Listed: effective electron mass, volume per atom, minimum direct gap and density of 13 crystals that contain carbon. All values were calculated with LDA in CP2K 2026.2.

\begin{tabular}{lrrrrr}
\hline
crystal & structure & electron mass (mₑ) & volume per atom (Å³) & minimum direct gap (eV) & density (g/cm³) \\
\hline
Mg2C & antifluorite & 0.20 & 13.08 & 1.9 & 2.566 \\
Si4SnC5 & P3m1 & 0.34 & 11.06 & 2.4 & 4.369 \\
Si2C3 & I-4m2 & 0.36 & 9.15 & 1.6 & 3.347 \\
GeC5 & P3m1 & 0.44 & 7.40 & 2.9 & 4.964 \\
Sb6C5O5 & Cm & 0.46 & 14.00 & 0.4 & 6.454 \\
SiC3 & P-4m2 & 0.47 & 7.75 & 1.9 & 3.435 \\
CdCO3 & R-3c & 0.60 & 11.14 & 3.7 & 5.142 \\
MgAg2C2O6 & R-3 & 0.60 & 10.59 & 1.5 & 5.131 \\
CdCN2 & R-3m & 0.68 & 12.72 & 2.4 & 4.977 \\
ZnCO3 & R-3c & 0.70 & 9.03 & 4.6 & 4.613 \\
SnC3O8 & C2 & 0.72 & 9.09 & 3.1 & 4.305 \\
MgCN2 & R-3m & 0.88 & 10.64 & 4.5 & 2.510 \\
CO2 & P6\_222 & 1.15 & 7.93 & 6.5 & 3.074 \\
\hline
\end{tabular}

As a rule, the effective electron mass rises with the minimum direct gap in this table. Against the tendency, the effective electron mass of Si4SnC5 is smaller than that of MgAg2C2O6 (0.34 mₑ against 0.60 mₑ), although Si4SnC5 has the larger minimum direct gap (2.4 eV against 1.5 eV). The effective electron mass of CO2, 1.15 mₑ, is the largest effective electron mass in the table. At the other end stands Mg2C with 0.20 mₑ.